Band gap and ionisation energy across films with (100) faces

We report band gap and ionisation energy of 13 films with (100) faces, all computed with PBE using CP2K 2026.2. Structures were relaxed beforehand with PBEsol.

| crystal | crystal structure | film | band gap (eV) | ionisation energy (eV) |
|---|---|---|---|---|
| PbO2(100) | Pbcn | 7.6 Å | 0.5 | 7.80 |
| GaInTe5(100) | I-4 | 11.9 Å | 1.0 | 4.81 |
| In2O3(100) | Pbcn | 12.0 Å | 1.0 | 5.92 |
| TiSiO4(100) | Cmmm | 12.5 Å | 1.3 | 7.54 |
| LaAgSO(100) | P4/nmm | 8.1 Å | 1.3 | 4.02 |
| Zr2SO3(100) | – | 10 Å, S at the surface | 1.4 | 6.63 |
| Y2Si3N4O3(100) | P-42_1m | 7.6 Å | 1.4 | 4.42 |
| LaNbSi2O8(100) | I-4m2 | 6.9 Å | 2.5 | 7.29 |
| Na3VO4(100) | I-42m | 5.0 Å | 2.6 | 4.51 |
| BaTa2O6(100) | Pbam | 9.1 Å | 2.8 | 5.84 |
| LaYV2O8(100) | I-4m2 | 7.3 Å | 3.1 | 7.15 |
| MgSiO3(100) | Pnma | 9.9 Å | 3.5 | 6.44 |
| BaSrHf2O6(100) | I-42m | 11.6 Å | 3.8 | 5.93 |

Among these crystals, BaSrHf2O6(100) shows the largest band gap and PbO2(100) the smallest, with 3.8 eV and 0.5 eV. Here the ionisation energy does not follow the band gap in any evident way.